**Calculated static permittivity, density and refractive index of crystals of the ReO3 type that contain fluorine**

Calculated static permittivity, density and refractive index (method PBEsol, code VASP 6.6.1) are tabulated for 6 crystals of the ReO3 type that contain fluorine.

```
crystal  static relative permittivity  density (g/cm³)  long-wavelength refractive index
YF3                              6.34              3.0                               1.4
InF3                             5.95              4.0                               1.5
ScF3                             8.12              2.6                               1.5
LuF3                             6.38              5.0                               1.4
AlF3                             4.72              3.0                               1.4
GaF3                             6.56              3.9                               1.5
```

The density does not follow the static permittivity in any clear way. For YF3 and LuF3 the static permittivity nearly matches (6.34, 6.38), while the density clearly does not (3.0 g/cm³, 5.0 g/cm³). Replacing one element by the next one down its group raises the density each time: AlF3 3.0 g/cm³, GaF3 3.9 g/cm³, InF3 4.0 g/cm³.